# Calculated electron affinity, ionisation energy and minimum direct gap of films that contain carbon

I ran PBEsol calculations in SIESTA 5.4.2 for 11 films that contain carbon. The table gives the resulting electron affinity, ionisation energy and minimum direct gap for each of them. I took crystal structures that had already been relaxed with PBE.

| crystal | crystal structure | film | electron affinity (eV) | ionisation energy (eV) | minimum direct gap (eV) |
|---|---|---|---|---|---|
| Li2CO3(001) | C2/c | 5.8 Å | 0.9 | 6.09 | 5.4 |
| Ca4TeCI2(010) | C2/m | 4.2 Å | 1.6 | 3.03 | 1.5 |
| SiC(10-10) | P6_3mc | 8.0 Å, H-capped | 2.4 | 5.03 | 2.7 |
| ZrSiC2(11-20) | R3m | 8.3 Å | 2.7 | 3.41 | 0.8 |
| Al4C3(10-11) | R-3m | 8.7 Å | 2.9 | 4.23 | 1.7 |
| TiC(110) | zinc blende | 10.0 Å | 3.0 | 3.23 | 0.5 |
| LiBC(11-20) | P6_3/mmc | 8.2 Å | 3.4 | 4.54 | 1.2 |
| Si2GeSnC2(010) | Cm | 3.5 Å | 3.7 | 4.95 | 1.4 |
| Si2Ge2SnC(100) | Imm2 | 3.8 Å | 4.1 | 4.86 | 1.1 |
| Ge3C(11-20) | P6_3mc | 9.1 Å | 4.1 | 4.31 | 0.2 |
| Si6GeC(11-20) | P3m1 | 7.4 Å | 4.4 | 4.87 | 0.6 |

In most cases, the crystals whose electron affinity is larger are those whose minimum direct gap is smaller. Among the exceptions I count Si2GeSnC2(010) and ZrSiC2(11-20). Here the crystal with the larger electron affinity, Si2GeSnC2(010) (3.7 eV against 2.7 eV), has the larger minimum direct gap (1.4 eV against 0.8 eV). I also find an exception in Si2Ge2SnC(100) and TiC(110). With a larger electron affinity than TiC(110) (4.1 eV versus 3.0 eV), Si2Ge2SnC(100) still has a larger minimum direct gap, 1.1 eV versus 0.5 eV. Of all entries, Li2CO3(001) has the largest minimum direct gap, at 5.4 eV, and Ge3C(11-20) the smallest, at 0.2 eV.